# Effective electron mass and minimum direct gap of crystals that contain scandium

The effective electron mass and minimum direct gap of 9 crystals that contain scandium, calculated at the AM05 level with VASP, are listed in the table. All calculations were carried out on structures previously relaxed with PBE. The mean atomic mass column is determined by the formula of each crystal, not by the calculations.

| crystal | structure | electron mass (mₑ) | minimum direct gap (eV) | mean atomic mass (u) |
|---|---|---|---|---|
| YSc6InN8 | C2/m | 0.26 | 0.3 | 37 |
| ScPb2SbO6 | Imm2 | 0.37 | 2.9 | 68 |
| Sc5AlN6 | P31m | 0.45 | 0.7 | 28 |
| YScInN3 | P3m1 | 0.47 | 2.0 | 48 |
| LuYSc2O6 | P4/mmm | 0.54 | 2.5 | 45 |
| ScInN2 | R-3m | 0.69 | 2.3 | 47 |
| LaY2ScO6 | R3 | 0.92 | 4.4 | 46 |
| Sc2Si3N4O3 | P-42_1m | 1.12 | 2.9 | 23 |
| YScAl2O6 | Imm2 | 1.45 | 3.8 | 28 |

A broad positive correlation between minimum direct gap and effective electron mass is observed, with a larger minimum direct gap mostly going together with a larger effective electron mass. This tendency is not followed by ScPb2SbO6 and ScInN2. Although the minimum direct gap of ScPb2SbO6 is larger (2.9 eV against 2.3 eV), its effective electron mass of 0.37 mₑ is smaller than the 0.69 mₑ of ScInN2.